Below are calculated values of minimum direct gaps for 17 crystals that contain oxygen. The calculations used PBE0 in VASP 6.6.1. PBEsol was used for the preceding structure relaxation. The column of mean atomic mass comes from the formula, not from the calculations.

\begin{tabular}{lrrr}
\hline
crystal & structure & minimum direct gap (eV) & mean atomic mass (u) \\
\hline
NbGe2SbO6 & Amm2 & 3.30 & 45.59 \\
ZrO2 & P2\_1/c & 6.06 & 41.07 \\
CdTiO3 & R-3 & 5.46 & 41.65 \\
ZrPbBi2O6 & Pmm2 & 2.81 & 81.24 \\
CdTiO3 & R3c & 4.86 & 41.65 \\
LaAlO3 & cubic perovskite & 5.80 & 42.78 \\
BaCaTi2O6 & I-42m & 4.24 & 36.91 \\
SiO2 & P3\_221 & 8.75 & 20.03 \\
Na2NbNO6 & R32 & 4.43 & 24.89 \\
P2O3 & Pccn & 4.27 & 21.99 \\
ScPb2BiO6 & P4/mmm & 1.68 & 76.43 \\
Mg3ZnO4 & Cmmm & 6.01 & 25.29 \\
BaGe2SnO7 & Imma & 3.24 & 46.66 \\
Zr3TiO8 & P-43m & 5.93 & 37.46 \\
BaSrZrHfO6 & Pmmm & 5.81 & 59.07 \\
K3AuO & Pm-3m & 2.27 & 66.05 \\
NaCNO & R3m & 6.83 & 16.25 \\
\hline
\end{tabular}

The minimum direct gap tends to fall as the mean atomic mass rises. Some crystals do not follow this. BaSrZrHfO6 and BaCaTi2O6 do not fit the tendency. The mean atomic mass is 59.07 u for BaSrZrHfO6 and 36.91 u for BaCaTi2O6. The minimum direct gap is 5.81 eV for BaSrZrHfO6 and 4.24 eV for BaCaTi2O6, so the minimum direct gap of BaSrZrHfO6 is larger. ZrO2 too goes against the tendency when set beside P2O3. It has the higher mean atomic mass of the two, 41.07 u compared with 21.99 u for P2O3. Its minimum direct gap, 6.06 eV, is larger than the 4.27 eV found for P2O3. The minimum direct gap is largest for SiO2, with 8.75 eV. It is smallest for ScPb2BiO6, with 1.68 eV.

Not every crystal here is known to be makeable. Some of them exist only as calculations.